The surface energy, mean nearest-neighbour distance and minimum direct gap reported here for 11 films that contain nitrogen are calculated values. They were obtained with VASP 6.6.1, using PBEsol.

\begin{tabular}{lrrrrr}
\hline
crystal & crystal structure & film & surface energy (J/m²) & mean nearest-neighbour distance (Å) & minimum direct gap (eV) \\
\hline
RbC2N3(010) & Pbcm & 9.8 Å & 0.091 & 1.4854 & 4.41 \\
NaNO2(010) & Imm2 & 13.5 Å & 0.347 & 1.5494 & 1.96 \\
AlB3PN3(010) & Cm & 4.2 Å & 1.391 & 1.5558 & 0.68 \\
InBSbN(11-20) & P3m1 & 3.6 Å & 0.357 & 1.7760 & 0.69 \\
ZnSiN2(11-20) & R-3m & 8.5 Å & 2.004 & 1.8439 & 1.33 \\
Al3InN4(010) & Cm & 6.4 Å & 1.930 & 1.8624 & 1.79 \\
ScAlN2(001) & I4\_1/amd & 4.2 Å & 1.489 & 2.0467 & 1.08 \\
Ga3As2N(11-20) & P3m1 & 7.5 Å & 0.300 & 2.1687 & 0.81 \\
AlIn2P2N(11-20) & P3m1 & 5.8 Å & 0.823 & 2.2314 & 0.71 \\
Sr2ZrHfN4(010) & C2/m & 5.0 Å & 2.000 & 2.2463 & 0.18 \\
In5AsP2N2(100) & I-4m2 & 3.9 Å & 0.544 & 2.2513 & 0.33 \\
\hline
\end{tabular}

The minimum direct gap ranges from 0.18 eV for Sr2ZrHfN4(010) to 4.41 eV for RbC2N3(010). The minimum direct gaps and mean nearest-neighbour distances in the table are broadly anticorrelated: crystals with a larger minimum direct gap mostly show a smaller mean nearest-neighbour distance. An exception to this trend is ScAlN2(001): its minimum direct gap is larger than that of AlB3PN3(010) (1.08 eV vs 0.68 eV), yet its mean nearest-neighbour distance is larger (2.0467 Å vs 1.5558 Å). Another deviation is observed for Al3InN4(010) and InBSbN(11-20). The larger minimum direct gap is obtained for Al3InN4(010) (1.79 eV, against 0.69 eV for InBSbN(11-20)), but the mean nearest-neighbour distance of Al3InN4(010), 1.8624 Å, is larger than the value of 1.7760 Å obtained for InBSbN(11-20).